In this example, 10 crystals of three elements are compared. Their band gaps were calculated with LDA, using ABINIT. The structures were not relaxed in these calculations. They had already been relaxed with r2SCAN. It should be kept in mind that the mean atomic mass follows from the formula and is not a result of the calculations.

```
crystal     structure  mean atomic mass (u)  band gap (eV)
HfSiO4           P321                 45.10          4.427
HfSnO4         P2_1/m                 60.20          2.839
YTaO4            Cmmm                 55.64          2.653
TiSiC2           P3m1                 24.99          1.077
TiGaAu   half-Heusler                104.85          0.651
YIn4N5           I4/m                 61.82          0.519
ZrSiC2           Pmm2                 35.83          0.000
SiSnC2           Pmm2                 42.70          0.000
Ti2CN            P3m1                 30.44          0.000
SrPtGe3          I4mm                100.12          0.000
```

The table can be split into the 3 crystals that contain oxygen and the rest. The mean band gap is 3.306 eV for the first group and 0.321 eV for the second. A clear link between mean atomic mass and band gap is not apparent in this set of crystals.